The table holds calculated ionisation energy, minimum direct gap and electron affinity for 16 films that contain arsenic. The method was LDA, and the program was SIESTA 5.4.2. The structures used here come from an earlier relaxation with PBE.

| crystal | crystal structure | film | ionisation energy (eV) | minimum direct gap (eV) | electron affinity (eV) |
|---|---|---|---|---|---|
| ScAsO4(110) | I4_1/amd | 9.7 Å | 8.0 | 2.941 | 5.1 |
| Al2GaAs3(100) | Imm2 | 4.1 Å | 5.6 | 1.931 | 3.7 |
| AlGa2As3(11-20) | P3m1 | 4.1 Å | 5.5 | 1.800 | 3.7 |
| Ga5SbAs2P2(11-20) | R3m | 4.1 Å | 5.4 | 1.762 | 3.9 |
| GaInBAs3(11-20) | P3m1 | 3.9 Å | 5.4 | 1.540 | 3.9 |
| AlAs(110) | zinc blende | 18.2 Å | 5.4 | 1.513 | 4.5 |
| GaIn2Sb2As(11-20) | P3m1 | 4.5 Å | 5.1 | 1.473 | 3.9 |
| Ga5As4P(11-20) | R3m | 8.1 Å | 5.2 | 1.290 | 4.1 |
| YZnAsO(100) | P4/nmm | 4.0 Å | 4.4 | 1.209 | 3.2 |
| InAs(11-20) | wurtzite | 6.5 Å | 5.4 | 1.154 | 4.3 |
| In3As2P(11-20) | P3m1 | 8.6 Å | 5.2 | 0.924 | 4.2 |
| AlIn2SbAs2(100) | Imm2 | 8.7 Å | 5.0 | 0.893 | 4.1 |
| GaInSbAs(11-20) | R3m | 8.8 Å | 4.8 | 0.722 | 4.1 |
| Na2LiGaAs2(110) | Cmce | 13.9 Å | 4.1 | 0.680 | 3.5 |
| Al2Ga3As5(100) | Imm2 | 6.1 Å | 5.3 | 0.609 | 4.9 |
| MgSnAs2(110) | I-42d | 6.5 Å | 5.2 | 0.562 | 4.7 |

ScAsO4(110) has the largest minimum direct gap in the table, 2.941 eV. The smallest minimum direct gap belongs to MgSnAs2(110), with 0.562 eV. As a rule, the ionisation energy is higher in the crystals whose minimum direct gap is larger. The rule is not strict. The trend has exceptions. One is YZnAsO(100). Its minimum direct gap is 1.209 eV, above the 0.609 eV of Al2Ga3As5(100). But its ionisation energy, 4.4 eV, is lower than the 5.3 eV of Al2Ga3As5(100).